# Calculated density of states near the Fermi level and substitution energy for chromium-doped crystals that contain vanadium

Here are 6 chromium-doped crystals that contain vanadium. For each I give the density of states near the Fermi level and substitution energy as I calculated them at the PBE level with VASP 6.6.1.

```
crystal   crystal structure                      defect  DOS within 0.4 eV of the Fermi level (states/eV per atom)  substitution energy (eV)
ScVSi2S2               P4mm  Cr-doped, cell of 24 atoms                                                        0.4                      1.08
TiVSi4               P2_1/m  Cr-doped, cell of 24 atoms                                                        0.5                      0.81
V2H                    C2/m  Cr-doped, cell of 36 atoms                                                        0.7                      0.18
VFeCoGe               F-43m  Cr-doped, cell of 32 atoms                                                        0.7                      0.66
V6FeNi                 Pm-3  Cr-doped, cell of 32 atoms                                                        1.1                      0.73
ZrV2            cubic Laves  Cr-doped, cell of 24 atoms                                                        1.7                     -0.23
```

Where the density of states near the Fermi level is higher, the substitution energy is mostly lower. Cr-doped V6FeNi and Cr-doped V2H don't fit the trend. Although Cr-doped V6FeNi has the higher density of states near the Fermi level (1.1 states/eV per atom versus 0.7 states/eV per atom), its substitution energy is higher: 0.73 eV against 0.18 eV. I get the highest density of states near the Fermi level for Cr-doped ZrV2 (1.7 states/eV per atom) and the lowest density of states near the Fermi level for Cr-doped ScVSi2S2 (0.4 states/eV per atom). All defects here are neutral. I computed their energies with atoms exchanged with the pure elements.